The table below lists the maximum gap near the Fermi level and distance to the site's neighbours of 8 point defects in crystals that contain titanium, all calculated with PBEsol in VASP 6.6.1.

```
crystal,crystal structure,defect,max. gap near the Fermi level (eV),mean distance to neighbours (Å)
TiSiO4,P2/c,12.5% N,0.9,1.89
SrTiO3,cubic perovskite,14.3% La,2.0,2.71
ZrTiO4,Pmma,25% Nb,2.3,2.00
Ba2HfTiO6,P4mm,"N-doped, cell of 30 atoms",1.7,2.13
TiCdAsP,R3m,12.5% O,0.5,2.39
ZrTi2Pb3O9,Pm,11.1% N,1.8,2.11
BaSrTi2O6,Amm2,"Ta-doped, cell of 30 atoms",2.0,1.98
Sr2TiO4,I4/mmm,2.78% Se,1.6,2.52
```

Of all the crystals in the table, ZrTiO4 with 25% Nb shows the largest maximum gap near the Fermi level (2.3 eV) and TiCdAsP with 12.5% O the smallest (0.5 eV). The values give no clear sign that the distance to the site's neighbours depends on the maximum gap near the Fermi level here.